Calculated band gap and lattice parameter a for crystals of space group Pm that contain iodine

For this exercise we calculated the band gap and lattice parameter a of 10 crystals of space group Pm that contain iodine with PBE+D3(BJ), using GPAW, and collected the results in the table.

```
crystal     band gap (eV)  a (Å)
W4As3Te2I3           0.00  6.033
HfSnP2I2             0.00  6.093
TaPtAs2I2            0.00  6.165
LuNbP2I2             1.03  6.204
Zr2I3Br3             0.00  6.820
As4Se3SI4            0.99  8.450
Sb4SeS3I4            1.41  8.478
Sb4Se3SI4            1.30  8.585
Bi4Se3SI4            1.46  8.616
Mg2CdHgI8            1.91  8.662
```

The lattice parameter a is largest for Mg2CdHgI8, at 8.662 Å, and smallest for W4As3Te2I3, at 6.033 Å. Compare the band gap with the lattice parameter a: where one is larger, the other is usually larger too.

A counterexample is found in LuNbP2I2 and Zr2I3Br3: 1.03 eV against 0.00 eV in band gap, so LuNbP2I2 has the larger band gap, but 6.204 Å against 6.820 Å in lattice parameter a, so its lattice parameter a is smaller. The 4 crystals that contain selenium have a mean lattice parameter a of 8.532 Å, the others one of 6.663 Å. Along As4Se3SI4 8.450 Å, Sb4Se3SI4 8.585 Å, Bi4Se3SI4 8.616 Å, where a single element is replaced by the next one down its group, the lattice parameter a increases steadily.